**Screening of crystals that contain palladium by minimum optical phonon frequency and minimum direct gap**

We ran PBEsol calculations in VASP 6.6.1 for 8 crystals that contain palladium. The table gives the resulting minimum optical phonon frequency and minimum direct gap for each of them.

<table>
<tr><th>crystal</th><th>structure</th><th>min. optical phonon at Γ (cm⁻¹)</th><th>minimum direct gap (eV)</th></tr>
<tr><td>Rb2PdF6</td><td>Fm-3m</td><td>64.62</td><td>2.26</td></tr>
<tr><td>K2PdF4</td><td>P4/mmm</td><td>101.91</td><td>1.43</td></tr>
<tr><td>LiHfAlPd</td><td>F-43m</td><td>168.12</td><td>1.33</td></tr>
<tr><td>Ag2PdBr4</td><td>P4/mmm</td><td>−83.76</td><td>0.58</td></tr>
<tr><td>Li2PdO2</td><td>Immm</td><td>224.62</td><td>1.76</td></tr>
<tr><td>ScPdAs</td><td>half-Heusler</td><td>182.63</td><td>0.65</td></tr>
<tr><td>Cs2PdF6</td><td>Fm-3m</td><td>60.14</td><td>2.33</td></tr>
<tr><td>CdPdF6</td><td>R-3</td><td>115.41</td><td>1.81</td></tr>
</table>

Among these crystals, Li2PdO2 has the highest minimum optical phonon frequency, at 224.62 cm⁻¹, while Ag2PdBr4 has the lowest minimum optical phonon frequency, at −83.76 cm⁻¹. Across this set, knowing the minimum direct gap of a crystal says little about its minimum optical phonon frequency. The table lists the phonon frequencies, with imaginary frequencies written as negative numbers. An imaginary frequency means the structure would not stay in this form.